The table lists the band gap and effective electron mass of 6 crystals of space group P4/mmm, calculated with AM05 in VASP.

| crystal | band gap (eV) | electron mass (mₑ) |
|---|---|---|
| KBaI2Br | 3.42 | 0.4 |
| BaHfSO2 | 2.03 | 0.4 |
| LiZr2BiO6 | 1.89 | 0.5 |
| AlPb2SbO6 | 1.06 | 0.3 |
| Sr2ZrPbO6 | 0.75 | 0.2 |
| InPb2SbO6 | 0.46 | 0.3 |

The band gap generally follows the effective electron mass. A larger effective electron mass usually comes with a larger band gap, though not in every case. One counterexample is LiZr2BiO6, whose effective electron mass of 0.5 mₑ is larger than that of KBaI2Br (0.4 mₑ), although its band gap, 1.89 eV, is smaller than the 3.42 eV of KBaI2Br.